Calculated values (PET-OMAD-S, UPET) of the shear modulus and lattice parameter a are listed for 10 crystals with the cubic perovskite structure.

```json
[
  {"crystal": "CaTiO3", "shear modulus (GPa)": 107.01, "a (Å)": 3.8397},
  {"crystal": "CaWO3", "shear modulus (GPa)": 39.18, "a (Å)": 3.9358},
  {"crystal": "MgSnO3", "shear modulus (GPa)": 70.47, "a (Å)": 3.9850},
  {"crystal": "CaSnO3", "shear modulus (GPa)": 84.62, "a (Å)": 4.0195},
  {"crystal": "SrSnO3", "shear modulus (GPa)": 91.73, "a (Å)": 4.0588},
  {"crystal": "SrHfO3", "shear modulus (GPa)": 99.22, "a (Å)": 4.0966},
  {"crystal": "ZrSnO3", "shear modulus (GPa)": 72.41, "a (Å)": 4.1254},
  {"crystal": "BaSnO3", "shear modulus (GPa)": 94.56, "a (Å)": 4.1258},
  {"crystal": "SrZrO3", "shear modulus (GPa)": 89.02, "a (Å)": 4.1278},
  {"crystal": "CsPbCl3", "shear modulus (GPa)": 9.89, "a (Å)": 5.6170}
]
```

The highest shear modulus belongs to CaTiO3, at 107.01 GPa. The lowest belongs to CsPbCl3, at 9.89 GPa. In this table, lattice parameter a and shear modulus show no clear relation.